# Point defects in crystals that contain nitrogen and their defect formation energy, maximum shift of a host atom and density of states near the Fermi level

Here we collect 8 point defects in crystals that contain nitrogen. For each one the table gives the defect formation energy, maximum shift of a host atom and density of states near the Fermi level, calculated with PBEsol using VASP 6.6.1.

```
crystal	crystal structure	defect	defect formation energy (eV)	max. shift of a host atom (Å)	DOS within 0.4 eV of the Fermi level (states/eV per atom)
HfTi3N4	Pm-3m	Ti vacancy, cell of 31 atoms	3.464	0.1	0.401
TaNbN2	P-3m1	N interstitial, cell of 37 atoms	3.081	0.6	0.327
ZrHf5N6	P2/m	Hf vacancy (site 3 of 3), cell of 23 atoms	2.750	0.1	0.248
ZrTiCN	P4/mmm	N vacancy, cell of 31 atoms	2.625	0.2	0.288
TaMoN2	P3m1	H interstitial, cell of 33 atoms	1.365	0.1	0.310
YIn3N4	Pm-3m	N vacancy (next to 6 In), cell of 31 atoms	1.345	0.0	0.153
Zr2HfN3	I4/mmm	H interstitial, cell of 31 atoms	1.291	0.1	0.298
GaBSbN	P3m1	Ga-on-Sb antisite, cell of 36 atoms	-0.518	0.2	0.126
```

Among these crystals, the Ti vacancy in HfTi3N4 has the highest defect formation energy (3.464 eV) and the Ga-on-Sb antisite in GaBSbN the lowest (-0.518 eV). Crystals with a higher density of states near the Fermi level tend to have a higher defect formation energy as well, though not in every case. The tendency does not hold for the H interstitial in TaMoN2 and the Hf vacancy in ZrHf5N6. The density of states near the Fermi level of the H interstitial in TaMoN2 is 0.310 states/eV per atom and that of the Hf vacancy in ZrHf5N6 is 0.248 states/eV per atom, but the defect formation energy of the H interstitial in TaMoN2 (1.365 eV) is lower than that of the Hf vacancy in ZrHf5N6 (2.750 eV).

For the defect energies, atoms are exchanged with the pure elements, and the defects are neutral.